Below are 10 films with (010) faces that contain arsenic with their band gap, ionisation energy and electron affinity, each calculated with PBEsol using VASP.

```
crystal            crystal structure                    film  band gap (eV)  ionisation energy (eV)  electron affinity (eV)
Al2Ga4Sb3As3(010)                 Cm                  18.8 Å           0.24                   4.661                    4.42
In2SbAs(010)                      Cm                  20.1 Å           0.30                   4.656                    4.35
AlIn5As6(010)                     Cm                   6.4 Å           0.48                   5.034                    4.55
AlIn2AsP2(010)                    Cm                   6.2 Å           0.48                   5.264                    4.78
Al2AsN(010)                       Cm                   7.1 Å           0.54                   4.470                    3.93
CdAs(010)                          –  8 Å, As at the surface           0.66                   4.622                    3.96
AlIn3As2P2(010)                   Cm                  10.4 Å           0.87                   5.138                    4.27
Ga4InSb2As3(010)                  Cm                   4.2 Å           1.22                   5.025                    3.80
Ga5SbAs4(010)                     Cm                   4.1 Å           1.36                   5.124                    3.77
AlAsN2O(010)                      Cc                   8.7 Å           2.12                   6.401                    4.28
```

In most pairs of crystals, the one with the larger band gap has the smaller electron affinity. AlAsN2O(010) runs against this trend. Its band gap is larger than that of Al2AsN(010) (2.12 eV against 0.54 eV), yet its electron affinity is larger (4.28 eV against 3.93 eV). AlIn2AsP2(010) and Al2Ga4Sb3As3(010) also break the tendency. The band gap of AlIn2AsP2(010) is larger (0.48 eV against 0.24 eV), but its electron affinity is larger, at 4.78 eV against 4.42 eV.